Calculated shear modulus, density, mean nearest-neighbour distance and bulk modulus for crystals that contain gallium

Calculations with SevenNet-l3i5 in SevenNet 0.13.0 gave the shear modulus, density, mean nearest-neighbour distance and bulk modulus listed here. The table holds 9 crystals that contain gallium.

| crystal | structure | shear modulus (GPa) | density (g/cm³) | mean nearest-neighbour distance (Å) | bulk modulus (GPa) |
|---|---|---|---|---|---|
| Y3GaCu4O8 | C2/m | 33.36 | 5.1 | 1.928 | 114 |
| Sc4Al2GaInN8 | Cmmm | 121.20 | 5.1 | 2.118 | 208 |
| Ga3In2N5 | R3m | 66.61 | 6.3 | 2.016 | 149 |
| Sc4AlGa3In2N10 | Cm | 80.73 | 5.9 | 2.192 | 196 |
| Ga3InSb2P2 | Fmm2 | 28.09 | 4.9 | 2.510 | 54 |
| AlGa6As5P2 | Cm | 32.89 | 4.6 | 2.428 | 65 |
| AlGa3In2N6 | Cm | 75.81 | 5.9 | 1.980 | 154 |
| AlGa2In2As5 | Cm | 26.75 | 4.9 | 2.524 | 55 |
| AlGaAg2Se4 | Aem2 | 13.94 | 5.0 | 2.454 | 48 |

Sort the crystals by density. The mean nearest-neighbour distance then mostly falls along the list. So a higher density tends to go with a smaller mean nearest-neighbour distance. Compare Ga3In2N5 with Y3GaCu4O8. Ga3In2N5 has the higher density: 6.3 g/cm³ against 5.1 g/cm³. Its mean nearest-neighbour distance is larger, though: 2.016 Å against 1.928 Å. The largest mean nearest-neighbour distance in the table belongs to AlGa2In2As5. The smallest belongs to Y3GaCu4O8.